# Lattice parameter a and transverse speed of sound, crystals of space group P-6 that contain nitrogen

Calculated lattice parameter a and transverse speed of sound of 8 crystals of space group P-6 that contain nitrogen. Method PET-MAD-S 1.6, program UPET.

```
crystal,a (Å),transverse speed of sound (km/s)
Ta2NbV3N6,5.052,4.60
ZrWN2,5.256,3.76
Ta2NbN3,5.224,3.75
HfWN2,5.224,3.37
TaNb2V3N6,5.055,4.86
NbVN2,5.056,5.21
TaNbVN3,5.127,4.09
Ta5VN6,5.178,3.55
```

On the whole, the larger the lattice parameter a, the lower the transverse speed of sound. ZrWN2 and Ta5VN6 go against this. ZrWN2 has the larger lattice parameter a (5.256 Å against 5.178 Å) but a higher transverse speed of sound (3.76 km/s against 3.55 km/s). NbVN2 has the highest transverse speed of sound (5.21 km/s), and HfWN2 has the lowest transverse speed of sound (3.37 km/s). Mean transverse speed of sound: 4.50 km/s for the 5 crystals that contain niobium, 3.56 km/s for the rest. Not all crystals listed here are necessarily possible to make. Some exist only on paper, and calculations like these do not settle the question.